**Numerical results for point defects in crystals that contain silicon: maximum gap near the Fermi level, outward shift of the neighbours and maximum shift of a host atom**

For 8 point defects in crystals that contain silicon, the maximum gap near the Fermi level, outward shift of the neighbours and maximum shift of a host atom were calculated with PBE, using GPAW 26.7.0, and are listed below.

| crystal | crystal structure | defect | max. gap near the Fermi level (eV) | mean outward shift of neighbours (Å) | max. shift of a host atom (Å) |
|---|---|---|---|---|---|
| Si3Ge | Cm | Ge vacancy (site 2 of 2), cell of 31 atoms | 0.2 | 0.171 | 0.855 |
| Si13Ge3 | Cm | Si vacancy (site 9 of 13), cell of 31 atoms | 0.3 | 0.208 | 0.849 |
| SiC | R3m | C-on-Si antisite, −1% biaxial strain in the (111) plane, cell of 54 atoms | 1.3 | -0.213 | 0.223 |
| HfSiC2 | R3m | Si-on-Hf antisite, cell of 28 atoms | 1.3 | -0.184 | 0.223 |
| Si3Ge2Sn | Imm2 | Si-on-Sn antisite, cell of 30 atoms | 0.3 | -0.175 | 0.177 |
| Si3Ge3N8 | Imm2 | Si-on-Ge antisite (4-fold site), cell of 28 atoms | 1.9 | -0.076 | 0.077 |
| SiGe | Cm | Si-on-Ge antisite (site 3 of 5), cell of 30 atoms | 0.7 | -0.044 | 0.047 |
| Si7Ge3 | Cm | Ge-on-Si antisite (site 7 of 7), cell of 30 atoms | 0.6 | 0.044 | 0.044 |

In most cases, a larger outward shift of the neighbours goes with a smaller maximum gap near the Fermi level. The Si-on-Ge antisite in SiGe and the Si-on-Sn antisite in Si3Ge2Sn depart from this tendency. The outward shift of the neighbours of the Si-on-Ge antisite in SiGe is larger (-0.044 Å against -0.175 Å), but its maximum gap near the Fermi level is larger (0.7 eV against 0.3 eV). The maximum gap near the Fermi level is largest for the Si-on-Ge antisite in Si3Ge3N8, at 1.9 eV, and smallest for the Ge vacancy in Si3Ge, at 0.2 eV.